Table of density and volume per atom: crystals of space group P2_1/m that contain antimony

I computed the density and volume per atom for 12 crystals of space group P2_1/m that contain antimony with PBE, using VASP, and collect the results in the following table. The mean atomic mass is not a result of my calculations. It follows directly from the formula. PBE usually gives volumes slightly larger than measured, and so densities slightly too low.

\begin{tabular}{lrrr}
\hline
crystal & density (g/cm³) & volume per atom (Å³) & mean atomic mass (u) \\
\hline
BaSb2 & 5.80 & 36.4 & 127.0 \\
BiSb & 7.89 & 34.8 & 165.4 \\
LaSbTe3 & 6.37 & 33.5 & 128.7 \\
Si2GeSb4 & 4.42 & 33.1 & 88.0 \\
Sb2Te2Se & 5.82 & 33.0 & 115.5 \\
Sb2Te2S & 5.37 & 32.8 & 106.2 \\
Cu2BiSbS4 & 5.55 & 21.9 & 73.3 \\
Mo2SbS2 & 6.49 & 19.3 & 75.6 \\
Re2SbS2 & 9.84 & 18.8 & 111.7 \\
LaSbO3 & 6.21 & 16.5 & 61.7 \\
BSbO3 & 4.07 & 14.7 & 36.1 \\
Ca2FeSbO6 & 4.85 & 12.1 & 35.4 \\
\hline
\end{tabular}

Crystals with a higher mean atomic mass mostly have a larger volume per atom as well. The tendency does not hold for Re2SbS2 and Si2GeSb4: although the mean atomic mass of Re2SbS2 (111.7 u) is higher than that of Si2GeSb4 (88.0 u), the volume per atom of Re2SbS2 (18.8 Å³) is smaller than that of Si2GeSb4 (33.1 Å³). The 3 crystals that contain oxygen have a mean volume per atom of 14.4 Å³. For the others the mean is 29.3 Å³.